For 13 crystals of space group R-3m that contain oxygen, the table gives the mean nearest-neighbour distance, band gap and density. These are calculated values, obtained with WC in SIESTA 5.4.2.

| crystal | mean nearest-neighbour distance (Å) | band gap (eV) | density (g/cm³) |
|---|---|---|---|
| Ba2SO | 2.8925 | 1.943 | 5.2 |
| RbLaO2 | 2.5764 | 3.367 | 5.5 |
| NaLaO2 | 2.4779 | 3.972 | 5.0 |
| RbYO2 | 2.4505 | 3.580 | 5.1 |
| LaOF | 2.4504 | 4.260 | 6.1 |
| KScO2 | 2.2798 | 3.612 | 3.6 |
| MgSnO2 | 2.2676 | 0.241 | 5.7 |
| CaMgO2 | 2.2317 | 4.257 | 3.5 |
| Na7AgO4 | 2.1209 | 0.997 | 2.3 |
| Au2O3F | 2.1150 | 0.000 | 8.0 |
| AlAgO2 | 1.9714 | 1.471 | 6.2 |
| KCu3O2 | 1.9457 | 1.250 | 4.5 |
| Sr3P2O8 | 1.7688 | 5.642 | 4.6 |

Of all the crystals listed, Ba2SO has the largest mean nearest-neighbour distance (2.8925 Å) and Sr3P2O8 the smallest (1.7688 Å). Knowing the mean nearest-neighbour distance of a crystal here tells you little about its band gap. The crystals MgSnO2 and CaMgO2 have nearly the same mean nearest-neighbour distance, 2.2676 Å and 2.2317 Å, but clearly different values of band gap, 0.241 eV and 4.257 eV.